### Crystals of four elements: formation energy and volume per atom

For 8 crystals of four elements, formation energy and volume per atom were calculated with PBE, using GPAW.

| crystal | formation energy (eV/atom) | volume per atom (Å³) |
|---|---|---|
| GeSnTeSe (P4mm) | -0.2460 | 28.593 |
| Ba2BiSbS6 (C2/m) | -0.9345 | 27.678 |
| GaAgTeSe (Fmmm) | -0.1940 | 24.830 |
| Ba2TlCuO5 (P4/mmm) | -1.4697 | 15.980 |
| TaSi3Ge2C2 (Cmm2) | 0.3226 | 15.930 |
| CoNi2RuSi8 (P2/m) | -0.3713 | 13.745 |
| MnFe3Co2Ni2 (Fmmm) | -0.0023 | 11.726 |
| Sc4AlInN6 (C2) | -1.3348 | 11.241 |

The largest volume per atom belongs to GeSnTeSe (28.593 Å³), the smallest to Sc4AlInN6 (11.241 Å³). Between the volume per atom and the formation energy of these crystals no clear connection appears. With almost equal volume per atom (15.980 Å³ and 15.930 Å³), Ba2TlCuO5 and TaSi3Ge2C2 still differ in formation energy, at -1.4697 eV/atom and 0.3226 eV/atom.